Values of bulk modulus, Young's modulus and Drude plasma energy are given for 15 crystals of three elements. All were calculated with r2SCAN in the unnamed code.

| crystal | bulk modulus (GPa) | Young's modulus (GPa) | Drude plasma energy (eV) |
|---|---|---|---|
| AlCuAg (half-Heusler) | 96.3 | 26 | 9.3 |
| LaGaRu (P4/nmm) | 62.6 | 71 | 2.1 |
| Li2TiAl (Heusler) | 62.0 | 118 | 3.5 |
| Al2CoAg (Heusler) | 149.4 | 131 | 6.1 |
| TiNbMo2 (P2/m) | 201.1 | 159 | 6.6 |
| AlGaNi2 (Heusler) | 178.0 | 173 | 7.3 |
| TaSiC2 (P-4m2) | 204.9 | 188 | 4.6 |
| Al3CoAg (P3m1) | 125.9 | 192 | 4.6 |
| CoNiSi4 (P4/mmm) | 189.0 | 247 | 5.8 |
| Al2RhRu (Heusler) | 219.8 | 330 | 6.5 |
| TiWC2 (Pmm2) | 283.6 | 348 | 4.3 |
| PdW2B2 (Immm) | 311.1 | 350 | 3.6 |
| ZrVC2 (P4/mmm) | 251.5 | 441 | 4.7 |
| WMoSi4 (Cmmm) | 226.5 | 468 | 2.5 |
| Ta2NbC3 (P-3m1) | 329.3 | 550 | 7.6 |

Across the table, the Drude plasma energy ranges from 2.1 eV for LaGaRu to 9.3 eV for AlCuAg. In this set, the Young's modulus shows no clear dependence on the Drude plasma energy. Splitting the table into the 3 crystals that contain tungsten and the rest gives a mean Drude plasma energy of 3.5 eV for the first group and 5.7 eV for the second.